I used the unnamed code with PBEsol to calculate the shear modulus, formation energy, effective hole mass and bulk modulus of the 11 crystals that contain gallium in this table. Calculations of this kind leave open whether all these crystals can be made. Some of them exist only on paper.

| crystal | structure | shear modulus (GPa) | formation energy (eV/atom) | hole mass (mₑ) | bulk modulus (GPa) |
|---|---|---|---|---|---|
| AlGaIn4As4P2 | P1 | 33 | −0.262 | 0.072 | 64 |
| AlGa3SbAs2P | Cm | 40 | −0.286 | 0.112 | 68 |
| AlGaInAs3 | C222_1 | 35 | −0.300 | 0.092 | 65 |
| Al2Ga4As5P | C222 | 43 | −0.367 | 0.150 | 73 |
| ScAl2Ga3As6 | P31m | 26 | −0.399 | 0.274 | 67 |
| Al2Ga4As3P3 | C2 | 46 | −0.405 | 0.196 | 78 |
| Ga4SeS3 | Pm | 14 | −0.564 | 0.563 | 27 |
| Sc3Al3Ga5BN12 | P31m | 69 | −1.016 | 0.783 | 182 |
| Sc3AlGa2N6 | C2/m | 139 | −1.194 | 0.257 | 189 |
| Sc3AlGaN5 | Cm | 139 | −1.473 | 0.455 | 214 |
| ScGa2InO6 | P1 | 39 | −2.175 | 4.091 | 134 |

Of all entries, Sc3AlGaN5 comes out with the highest bulk modulus (214 GPa). The lowest bulk modulus is that of Ga4SeS3, at 27 GPa. As a rule in this table, a higher bulk modulus goes together with a higher shear modulus. An exception is ScGa2InO6: its bulk modulus is higher than that of Al2Ga4As5P (134 GPa against 73 GPa), yet its shear modulus is lower (39 GPa against 43 GPa). Averaged over the 3 crystals that contain nitrogen, the bulk modulus is 195 GPa. For the rest it is 72 GPa.